## Results for sheets that contain selenium, band gap and mean nearest-neighbour distance

Below are 8 sheets that contain selenium with their band gap and mean nearest-neighbour distance. The values were calculated with LDA, using GPAW.

```
crystal                                form  band gap (eV)  mean nearest-neighbour distance (Å)
NbSe2                          single layer          0.000                                 2.57
Ti3TeSe3S2                     single layer          0.000                                 2.46
HfRe2MoSe4S4                   single layer          0.705                                 2.42
Nb2SeS3                        single layer          0.000                                 2.46
SnBiSbSe4                      single layer          0.401                                 2.85
WMo3Se4S4                      single layer          1.686                                 2.42
Fe4Se3S                        single layer          0.000                                 2.17
GeSe          turned 180°, Ge over a hollow          0.718                                 2.52
```

For this set, the mean nearest-neighbour distance and the band gap appear unrelated.